Below are the mean nearest-neighbour distance, effective hole mass and minimum direct gap for 12 crystals that contain lithium, calculated with r2SCAN as implemented in GPAW.

| crystal | structure | mean nearest-neighbour distance (Å) | hole mass (mₑ) | minimum direct gap (eV) |
|---|---|---|---|---|
| LiCoO2 | R-3m | 1.9652 | 3.68 | 1.91 |
| Li5PS4Cl2 | Amm2 | 2.2323 | 1.47 | 3.18 |
| Li2GeS3 | Cmc2_1 | 2.2699 | 0.72 | 2.99 |
| Li2AgPSe4 | I-42m | 2.3575 | 0.97 | 1.98 |
| LiInS2 | I-42d | 2.4517 | 0.70 | 2.70 |
| Li3SbS3 | R-3 | 2.4778 | 0.82 | 2.65 |
| LiSbS2 | P3m1 | 2.5159 | 0.17 | 1.10 |
| Li2AlInTe4 | I-4 | 2.6864 | 0.49 | 2.32 |
| Li2HgI4 | I-4 | 2.7909 | 0.76 | 2.53 |
| Li2Te | antifluorite | 2.8272 | 0.50 | 3.78 |
| Na2Li2TeSe | R3m | 2.8342 | 0.67 | 2.70 |
| Li3Sb | Fm-3m | 2.8415 | 0.31 | 2.95 |

Li3Sb has the largest mean nearest-neighbour distance in the table at 2.8415 Å, while LiCoO2 has the smallest at 1.9652 Å. On the whole, a larger mean nearest-neighbour distance goes along with a smaller effective hole mass in this set. One pair that goes against the trend is Na2Li2TeSe and LiSbS2. The mean nearest-neighbour distance is 2.8342 Å for Na2Li2TeSe and 2.5159 Å for LiSbS2, while the effective hole mass is 0.67 mₑ and 0.17 mₑ, so the effective hole mass of Na2Li2TeSe is larger despite its larger mean nearest-neighbour distance. A further case that does not fit is Li3SbS3 compared with Li2GeS3: even with the larger mean nearest-neighbour distance of the two, 2.4778 Å against 2.2699 Å, Li3SbS3 shows a larger effective hole mass of 0.82 mₑ, while Li2GeS3 sits at 0.72 mₑ.